Listed here are the band gaps of 11 crystals that contain sulfur, as obtained from PBE calculations run in ABINIT 10.8.3. Before these calculations, all structures were relaxed with PBEsol. Unlike the other columns, the mean atomic mass is taken from the formula, not from the calculations.

| crystal | mean atomic mass (u) | band gap (eV) |
|---|---|---|
| SnPb4TeS4 (R3m) | 120.3 | 0.23 |
| CdHg3S4 (Cm) | 105.3 | 0.00 |
| Cd5HgS6 (P3m1) | 79.6 | 0.72 |
| CdSnS2 (P3m1) | 73.8 | 0.90 |
| ReWSn2S8 (Pmm2) | 72.0 | 0.00 |
| Nb2CS (P6_3/mmc) | 57.5 | 0.00 |
| Zn3CdS4 (P3m1) | 54.6 | 1.64 |
| MgCdS2 (R3m) | 50.2 | 1.98 |
| Ti2TaVS8 (Cmm2) | 48.7 | 0.00 |
| TiS (NiAs type) | 40.0 | 0.00 |
| Mg2SeS (R3m) | 39.9 | 2.75 |

In this table, the mean atomic mass and the band gap show no clear relation. With a mean atomic mass of 40.0 u for TiS and 39.9 u for Mg2SeS, the two are almost equal in mean atomic mass. Their band gap, however, differs clearly: 0.00 eV against 2.75 eV.

Band gaps calculated with PBE are usually smaller than measured ones. It should be remembered that not all of these crystals need be makeable. The calculations do not decide this, and some exist only on paper.